The numbers below are calculated, not measured. They give electron affinity and ionisation energy for 7 films that contain aluminium, from SCAN runs in VASP. All crystal structures come from an earlier relaxation with PBEsol.

| crystal | crystal structure | film | electron affinity (eV) | ionisation energy (eV) |
|---|---|---|---|---|
| Sc4AlN5(110) | C2/m | 8.8 Å | 2.32 | 3.325 |
| Sc3AlN4(11-20) | R-3m | 4.7 Å | 3.35 | 3.407 |
| GaAlSb2(11-20) | R3m | 8.7 Å | 4.11 | 4.851 |
| AlSb(110) | zinc blende | 17.4 Å | 4.24 | 5.026 |
| AlGaInSb3(11-20) | P3m1 | 4.4 Å | 3.81 | 5.062 |
| Al3SbAs2(11-20) | P3m1 | 10.3 Å | 4.51 | 5.245 |
| Al4AsP3(010) | Cm | 9.8 Å | 4.68 | 5.891 |

Electron affinity and ionisation energy tend to go together. Where the electron affinity is larger, the ionisation energy is usually higher too. GaAlSb2(11-20) and AlGaInSb3(11-20) go against this. GaAlSb2(11-20) has the larger electron affinity of the two (4.11 eV against 3.81 eV), but its ionisation energy is lower: 4.851 eV against 5.062 eV. I split the table. The 4 crystals that contain antimony average 5.046 eV in ionisation energy. The remaining ones average 4.208 eV. The ionisation energy ranges from 3.325 eV for Sc4AlN5(110) to 5.891 eV for Al4AsP3(010).